Crystals of space group P-4m2: band gap and mean nearest-neighbour distance

Below are 9 crystals of space group P-4m2. Their band gap and mean nearest-neighbour distance were calculated with LDA. The program was CP2K. The column with the mean atomic mass needs no calculation. The formula determines it.

| crystal | mean atomic mass (u) | band gap (eV) | mean nearest-neighbour distance (Å) |
|---|---|---|---|
| CdSnAs2 | 95.2 | 0.00 | 2.60 |
| CsYCdN2 | 72.4 | 0.23 | 2.47 |
| AlGaIn2As4 | 78.3 | 0.24 | 2.49 |
| Si14GeSn | 36.5 | 0.30 | 2.35 |
| Cd4Te3Se | 113.9 | 0.50 | 2.73 |
| InAlN2 | 42.5 | 1.29 | 1.96 |
| Al2GaInP4 | 45.3 | 1.46 | 2.37 |
| ScGaN2 | 35.7 | 1.98 | 1.99 |
| Ca2SO | 32.1 | 2.19 | 2.60 |

As a rule, a higher mean atomic mass goes with a smaller band gap in this table. An exception is Cd4Te3Se. Its mean atomic mass of 113.9 u is higher than the 72.4 u of CsYCdN2. Its band gap of 0.50 eV is larger than the 0.23 eV of CsYCdN2. Ca2SO has the largest band gap, with 2.19 eV. CdSnAs2 has the smallest, with 0.00 eV. Averaged over the 3 crystals that contain cadmium, the band gap is 0.24 eV. Averaged over the others, it is 1.24 eV.

Keep in mind that some of these crystals exist only on paper. The calculations do not show which of them can be made.